The table lists the formation energy, maximum atomic spin moment and lattice parameter a of 12 crystals of space group Imma that contain oxygen, which we calculate with PBE+U in VASP.

```
crystal    formation energy (eV/atom)  max. spin moment of an atom (μB)  a (Å)
CoBiO4                         -1.239                              0.00   5.69
LiCoPtO4                       -1.488                              0.00   5.74
LiCoPbO4                       -1.533                              0.00   5.89
Fe2MoO4                        -1.714                              4.15   6.07
ZnCoSnO4                       -1.798                              2.71   6.06
Ga2NiO4                        -2.006                              1.77   5.87
VZnCrO4                        -2.312                              2.93   6.03
Ba2InCoO5                      -2.340                              2.86   6.00
LiV2O4                         -2.496                              1.49   5.86
ScMn2O4                        -2.696                              4.56   6.00
Y2CoAsO7                       -2.718                              3.06   6.98
Gd2CrSbO7                      -2.996                              6.84   7.33
```

Crystals with a larger maximum atomic spin moment mostly have a larger lattice parameter a as well. An exception is ScMn2O4, whose maximum atomic spin moment of 4.56 μB is larger than that of ZnCoSnO4 (2.71 μB), while its lattice parameter a, 6.00 Å, is smaller than that of ZnCoSnO4, 6.06 Å. At 7.33 Å, the lattice parameter a of Gd2CrSbO7 exceeds that of every other crystal here, and at 5.69 Å, the lattice parameter a of CoBiO4 falls below all the rest.